Table of Fermi velocity and density of states near the Fermi level for crystals that contain ruthenium

Calculations with r2SCAN+SOC in VASP gave the Fermi velocity and density of states near the Fermi level of 6 crystals that contain ruthenium shown in the table. Unlike the other columns, mean atomic mass does not come from the calculations but from the formula.

| crystal | structure | mean atomic mass (u) | mean Fermi velocity (×10⁵ m/s) | DOS within 0.2 eV of the Fermi level (states/eV per atom) |
|---|---|---|---|---|
| Al2CuRu | P4/mmm | 55 | 6.98 | 0.3 |
| AlRu | CsCl type | 64 | 5.72 | 0.7 |
| ScRu | CsCl type | 73 | 5.50 | 0.8 |
| PtRu | CsCl type | 148 | 3.57 | 1.5 |
| AgRu | CsCl type | 104 | 3.50 | 1.5 |
| Nb2CuRu | P4/mmm | 88 | 3.20 | 0.7 |

A higher mean atomic mass mostly goes with a higher density of states near the Fermi level. Nb2CuRu departs from the tendency relative to ScRu: mean atomic mass 88 u against 73 u, density of states near the Fermi level 0.7 states/eV per atom against 0.8 states/eV per atom. Its density of states near the Fermi level is thus lower although its mean atomic mass is higher.